## Results for crystals of three elements: maximum zone-centre phonon frequency without LO shift and band gap

The table lists the maximum zone-centre phonon frequency without LO shift and band gap of 10 crystals of three elements, which we calculate with revPBE+D3(BJ) in CP2K.

\begin{tabular}{lrrr}
\hline
crystal & structure & max. phonon at Γ, no LO shift (cm⁻¹) & band gap (eV) \\
\hline
CaSeO4 & F-43m & 841.20 & 2.8 \\
BiClO & P4/nmm & 486.83 & 2.6 \\
TlBiI4 & Cmmm & 124.65 & 0.8 \\
GaInSe2 & P-6m2 & 297.52 & 0.5 \\
Cd2TeSe & R3m & 182.13 & 0.3 \\
SiPbAs2 & R3m & 453.12 & 0.0 \\
In2SbAs & P-4m2 & 204.08 & 0.0 \\
ZnGeN2 & R3m & 753.61 & 0.0 \\
Al2SbP & R-3m & 334.30 & 0.0 \\
CuAuSb2 & P-3m1 & 229.94 & 0.0 \\
\hline
\end{tabular}

The 3 crystals that contain antimony have a mean band gap of 0.0 eV, the others one of 1.0 eV. No clear tendency connects band gap and maximum zone-centre phonon frequency without LO shift in the table.